## Films with (001) faces, with calculated ionisation energy, electron affinity, mean nearest-neighbour distance and minimum direct gap

Calculations with PBEsol in VASP gave the ionisation energy, electron affinity, mean nearest-neighbour distance and minimum direct gap of 15 films with (001) faces, which are collected in the table.

```
crystal,crystal structure,film,ionisation energy (eV),electron affinity (eV),mean nearest-neighbour distance (Å),minimum direct gap (eV)
ZrNF(001),P2_1/c,10.6 Å,3.0,1.47,2.07,1.566
Sc2AlN3(001),Immm,13.7 Å,3.4,2.82,2.09,0.587
Na2S(001),Pnma,12.5 Å,3.9,2.01,2.71,1.911
PtS2(001),Pnnm,3.7 Å,4.8,4.00,2.14,1.567
BaLaYHfO6(001),–,"9 Å, Y at the surface",4.8,1.50,2.16,3.443
PdTe2(001),Pa-3,6.6 Å,4.9,4.71,2.68,0.411
RuSe2(001),Pa-3,12.0 Å,5.0,4.56,2.41,0.460
ZnP2(001),P4_12_12,4.6 Å,5.1,3.56,2.22,1.845
Zr2N2O(001),Pnma,8.4 Å,5.4,3.74,2.04,2.023
RbLiF2(001),C2/c,3.9 Å,6.1,0.96,1.99,5.119
AgReO4(001),I4_1/a,5.7 Å,7.0,5.29,1.86,1.883
SiGeO4(001),P2_1/c,7.0 Å,7.2,4.26,1.70,2.921
ZrSiO4(001),–,"8 Å, O at the surface",7.4,3.32,1.74,4.202
MgTa2O6(001),P4_2/mnm,13.8 Å,7.5,4.83,1.93,2.633
MgF2(001),rutile,10.7 Å,7.8,1.72,1.93,6.081
```

The largest mean nearest-neighbour distance in the table is that of Na2S(001), at 2.71 Å, and the smallest is that of SiGeO4(001), at 1.70 Å. As a tendency, the crystals whose ionisation energy is higher show a smaller mean nearest-neighbour distance. Compared with ZrNF(001), PdTe2(001) has a higher ionisation energy, 4.9 eV against 3.0 eV. Its mean nearest-neighbour distance, however, is larger: 2.68 Å against 2.07 Å.